**Basal-plane phonon-limited resistivity at 300 K, basal-plane Drude plasma energy and formation energy for crystals of space group P4/nmm**

For 11 crystals of space group P4/nmm we ran PBEsol calculations in the unnamed plane-wave code. The table shows the resulting basal-plane phonon-limited resistivity at 300 K, basal-plane Drude plasma energy and formation energy.

```json
[
  {"crystal": "InCu2", "basal-plane phonon-limited resistivity at 300 K (μΩ cm)": 4.7, "basal-plane Drude plasma energy (eV)": 9.539, "formation energy (eV/atom)": 0.045},
  {"crystal": "WMo", "basal-plane phonon-limited resistivity at 300 K (μΩ cm)": 6.2, "basal-plane Drude plasma energy (eV)": 7.681, "formation energy (eV/atom)": -0.007},
  {"crystal": "NiPdGe", "basal-plane phonon-limited resistivity at 300 K (μΩ cm)": 11.6, "basal-plane Drude plasma energy (eV)": 3.391, "formation energy (eV/atom)": -0.506},
  {"crystal": "NaCdSi", "basal-plane phonon-limited resistivity at 300 K (μΩ cm)": 12.4, "basal-plane Drude plasma energy (eV)": 5.325, "formation energy (eV/atom)": 0.100},
  {"crystal": "TaRe", "basal-plane phonon-limited resistivity at 300 K (μΩ cm)": 18.6, "basal-plane Drude plasma energy (eV)": 5.452, "formation energy (eV/atom)": -0.149},
  {"crystal": "TaNbN", "basal-plane phonon-limited resistivity at 300 K (μΩ cm)": 19.2, "basal-plane Drude plasma energy (eV)": 6.241, "formation energy (eV/atom)": -0.821},
  {"crystal": "TiTaN", "basal-plane phonon-limited resistivity at 300 K (μΩ cm)": 25.3, "basal-plane Drude plasma energy (eV)": 4.275, "formation energy (eV/atom)": -0.899},
  {"crystal": "HfTiSi", "basal-plane phonon-limited resistivity at 300 K (μΩ cm)": 28.3, "basal-plane Drude plasma energy (eV)": 4.166, "formation energy (eV/atom)": -0.790},
  {"crystal": "ZrTiSi", "basal-plane phonon-limited resistivity at 300 K (μΩ cm)": 29.3, "basal-plane Drude plasma energy (eV)": 4.088, "formation energy (eV/atom)": -0.837},
  {"crystal": "ZrTiN", "basal-plane phonon-limited resistivity at 300 K (μΩ cm)": 44.6, "basal-plane Drude plasma energy (eV)": 4.808, "formation energy (eV/atom)": -1.309},
  {"crystal": "BaMgGa", "basal-plane phonon-limited resistivity at 300 K (μΩ cm)": 52.6, "basal-plane Drude plasma energy (eV)": 3.573, "formation energy (eV/atom)": -0.329}
]
```

NaCdSi comes out on top in formation energy, at 0.100 eV/atom, while ZrTiN sits at the bottom with -1.309 eV/atom. Crystals with a higher formation energy tend to have a lower basal-plane phonon-limited resistivity at 300 K, though not in every case. Not every pair follows this. For BaMgGa the formation energy is -0.329 eV/atom and the basal-plane phonon-limited resistivity at 300 K is 52.6 μΩ cm. For TiTaN they are -0.899 eV/atom and 25.3 μΩ cm. So the higher formation energy here comes with the higher basal-plane phonon-limited resistivity at 300 K. Likewise, NaCdSi and WMo do not follow the pattern. Although the formation energy of NaCdSi (0.100 eV/atom) is higher than that of WMo (-0.007 eV/atom), the basal-plane phonon-limited resistivity at 300 K of NaCdSi (12.4 μΩ cm) is higher than that of WMo (6.2 μΩ cm). Crystals that contain titanium (4 of them) have a mean formation energy of -0.959 eV/atom, whereas the other crystals average -0.238 eV/atom.